Computed densities of states near the Fermi level of crystals that contain niobium

CP2K was used to compute the densities of states near the Fermi level of 13 crystals that contain niobium with PBEsol. The table collects the results. Before these calculations, the structures had been relaxed with r2SCAN. The mean atomic mass is not a calculated result. It follows directly from each formula.

```
crystal    structure  DOS within 0.2 eV of the Fermi level (states/eV per atom)  mean atomic mass (u)
ZrNbGe2O6     P4/mmm                                                       0.36                    43
TaNbW2C4        P2/m                                                       0.40                    86
NbSnPb2O6     P4/mmm                                                       0.37                    72
Nb6GaPt         Pm-3                                                       1.48                   103
TaNb2Ge6        C222                                                       0.39                    89
BaSrNb2O6     P4/mmm                                                       0.25                    51
ZrHf2NbN4     P4/mmm                                                       0.34                    75
NbMoC         P4/nmm                                                       0.51                    67
ZrHf2NbN4      P-6m2                                                       0.39                    75
Ta4NbN5        P-6m2                                                       0.04                    89
Hf3Nb2N5        R-3m                                                       0.34                    79
Sr2ZrNbO6     P4/mmm                                                       0.24                    46
NbSiC2           R3m                                                       0.45                    36
```

There is no obvious pattern between the mean atomic mass and the density of states near the Fermi level in these data.